The mean nearest-neighbour distance and surface energy in this table belong to 13 films that contain antimony and result from calculations with PET-OMAD-S in UPET.

| crystal | crystal structure | film | mean nearest-neighbour distance (Å) | surface energy (J/m²) |
|---|---|---|---|---|
| Al4Sb3As(11-20) | R3m | 10.7 Å | 2.570 | 0.60 |
| AlGa3SbAs3(11-20) | P3m1 | 8.3 Å | 2.454 | 0.54 |
| Ru2SbP(010) | Pmn2_1 | 12.9 Å | 2.414 | 1.35 |
| Ga3Sb2As(100) | Imm2 | 8.6 Å | 2.510 | 0.53 |
| Nb2SbC(11-20) | P6_3/mmc | 6.6 Å | 2.310 | 2.03 |
| SrCu2Sb2(100) | P4/nmm | 9.0 Å | 2.701 | 0.63 |
| FeSbS(010) | P2_1/c | 5.8 Å | 2.258 | 1.03 |
| AlGa2SbP2(100) | I-4m2 | 6.1 Å | 2.398 | 0.76 |
| RuSbS(001) | P2_1/c | 8.6 Å | 2.355 | 1.12 |
| AlSb(100) | I-4m2 | 10.9 Å | 2.796 | 0.50 |
| Al2GaSb3(11-20) | P3m1 | 8.8 Å | 2.649 | 0.57 |
| LaSbTe(100) | P4/nmm | 6.6 Å | 3.126 | 0.76 |
| Al4SbP3(11-20) | R3m | 8.0 Å | 2.377 | 0.78 |

The surface energy and the mean nearest-neighbour distance mostly move in opposite directions: where the surface energy is higher, the mean nearest-neighbour distance is usually smaller. The tendency breaks for LaSbTe(100) and Ga3Sb2As(100). With 0.76 J/m² against 0.53 J/m², the surface energy of LaSbTe(100) is higher, yet its mean nearest-neighbour distance (3.126 Å) is larger than that of Ga3Sb2As(100) (2.510 Å). SrCu2Sb2(100) likewise departs from the pattern when you set it beside AlGa3SbAs3(11-20). Its surface energy is higher (0.63 J/m² versus 0.54 J/m²), but its mean nearest-neighbour distance is larger, with 2.701 Å against 2.454 Å. The mean nearest-neighbour distance ranges from 2.258 Å for FeSbS(010) up to 3.126 Å for LaSbTe(100).